Computed density, mean nearest-neighbour distance and formation energy for a set of crystals of four elements

The table below lists the density, mean nearest-neighbour distance and formation energy of 12 crystals of four elements, calculated with PBEsol in CP2K. Unlike the other columns, the mean atomic mass requires no calculation, as it is fixed by the formula.

```
crystal     structure  mean atomic mass (u)  density (g/cm³)  mean nearest-neighbour distance (Å)  formation energy (eV/atom)
ScAl2GaO6          R3                  26.5              4.5                               1.9101                       -2.88
SrCaTi2O6      P4/mmm                  31.9              4.5                               2.0929                       -3.25
BaAl2SnO6         R32                  40.6              6.0                               2.0186                       -2.38
Mg2HfSnO6          R3                  44.2              6.4                               2.0430                       -2.66
Al4NiCu2Rh       Pmm2                  49.6              6.4                               2.5271                       -0.54
BaZr2PbO6       I-42m                  62.3              7.1                               2.2363                       -2.97
HfTiPb2O6        P4mm                  73.7              9.2                               2.0559                       -2.56
TlGe2BiN4         I-4                  76.8              8.4                               2.0624                        0.34
Ba2ZrTiSe6      Fm-3m                  88.8              5.5                               2.7364                       -1.48
AlIn4SbAs4         Cm                  90.8              5.2                               2.6041                       -0.19
ZrHf2CN           R3m                  94.8             10.9                               2.2218                       -1.22
Ga2InSb2As      I-4m2                  95.5              5.4                               2.6259                       -0.10
```

Crystals with a higher mean atomic mass generally have a larger mean nearest-neighbour distance as well, although the trend is not without exceptions. The tendency does not hold for TlGe2BiN4 and Al4NiCu2Rh. The mean atomic mass is 76.8 u for TlGe2BiN4 and 49.6 u for Al4NiCu2Rh, while the mean nearest-neighbour distance is 2.0624 Å and 2.5271 Å respectively, so the mean nearest-neighbour distance of TlGe2BiN4 is smaller. Mg2HfSnO6 and SrCaTi2O6 provide a further counter-example. The mean atomic mass is higher for Mg2HfSnO6 than for SrCaTi2O6, at 44.2 u and 31.9 u respectively, whereas the mean nearest-neighbour distance of Mg2HfSnO6 (2.0430 Å) is smaller than that of SrCaTi2O6 (2.0929 Å). The largest mean nearest-neighbour distance in the table belongs to Ba2ZrTiSe6, at 2.7364 Å, and the smallest to ScAl2GaO6, at 1.9101 Å.